This table collects calculated shear modulus and lattice parameter a for 10 crystals of the Cu3Au type, obtained with PET-OMat-S in UPET 0.3.1.

| crystal | shear modulus (GPa) | a (Å) |
|---|---|---|
| FeRu3 | 162.24 | 3.74 |
| FeCo3 | 76.07 | 3.54 |
| NiCu3 | 58.63 | 3.58 |
| Cu3Ru | 55.85 | 3.69 |
| PdPt3 | 41.69 | 3.96 |
| Zn3Ni | 33.82 | 3.74 |
| Cu3Ge | 28.17 | 3.71 |
| LaBi3 | 22.28 | 5.02 |
| LaTl3 | 18.69 | 4.91 |
| AcLa3 | 10.15 | 5.38 |

The highest shear modulus in the table belongs to FeRu3 (162.24 GPa), the lowest to AcLa3 (10.15 GPa). The shear modulus generally runs against the lattice parameter a: a larger lattice parameter a mostly comes with a lower shear modulus. The tendency does not hold for FeRu3 and Cu3Ru. With 3.74 Å against 3.69 Å, FeRu3 leads in lattice parameter a, while its shear modulus of 162.24 GPa is higher than the 55.85 GPa of Cu3Ru. The mean shear modulus is 17.04 GPa among the 3 crystals that contain lanthanum and 65.21 GPa among the others. Almost the same lattice parameter a (3.74 Å for FeRu3, 3.71 Å for Cu3Ge) goes with a clearly different shear modulus (162.24 GPa against 28.17 GPa).